The table lists the distance to the site's neighbours, gap between filled and empty levels and maximum atomic spin moment of 6 point defects in crystals that contain oxygen, calculated with rSCAN in VASP 6.6.1.

```
crystal	crystal structure	defect	mean distance to neighbours (Å)	gap between filled and empty levels (eV)	max. spin moment of an atom (μB)
LiVO3	R-3	25% Pb	2.472	0.00	0.71
Sr2CaO3	P-3m1	16.7% N, −2.4% biaxial strain in the (0001) plane	2.588	0.00	0.69
Mg3GaInO6	R3m	P-doped, cell of 33 atoms	2.414	0.49	0.34
Tl2O	–	25% N, sheet	2.545	0.03	0.49
HfGeO4	P6_3mc	Bi-doped, cell of 36 atoms	2.082	0.84	0.23
K2TaSbO6	P4/mmm	16.7% N	2.023	0.00	0.60
```

A tendency is seen for the gap between filled and empty levels to be smaller where the maximum atomic spin moment is larger.